We have now calculated the volume per atom and shear modulus for 16 crystals of space group Pm, using PET-OMat-S in UPET, and the results are collected in the table.

| crystal | volume per atom (Å³) | shear modulus (GPa) |
|---|---|---|
| NiIrSiGe | 14.29 | 72 |
| Fe2Te3Se | 20.09 | 69 |
| YScGa2N4 | 13.95 | 39 |
| CoPt2RuSi4 | 14.05 | 85 |
| HfMoN | 13.65 | 115 |
| NiRu3Si3Ge | 13.66 | 93 |
| Ge3PbTe2SeS | 27.54 | 15 |
| Al2Ga2Sb3As | 28.42 | 30 |
| BaZn4Pb7S12 | 25.00 | 18 |
| CoPd4PtGe3 | 14.93 | 29 |
| CoNi7Si3Ge | 11.15 | 66 |
| Ni3PdSi2Sn2 | 15.64 | 39 |
| EuGa2Se2S2 | 25.44 | 19 |
| CoNi6IrSi4Ge4 | 13.17 | 63 |
| Al2BiSb | 31.82 | 25 |
| TiCoNi2Ge4 | 14.56 | 31 |

None of the other crystals reaches the shear modulus of HfMoN, which is 115 GPa, and none goes below that of Ge3PbTe2SeS, which is 15 GPa. Where the volume per atom is larger, the shear modulus is usually lower. The trend does not hold for CoPt2RuSi4 compared with CoNi6IrSi4Ge4. With 14.05 Å³ against 13.17 Å³, CoPt2RuSi4 has the larger volume per atom, but its shear modulus of 85 GPa is higher than that of CoNi6IrSi4Ge4, which is 63 GPa.

Whether all of these crystals can be made is not something these calculations tell us, and some are known only on paper.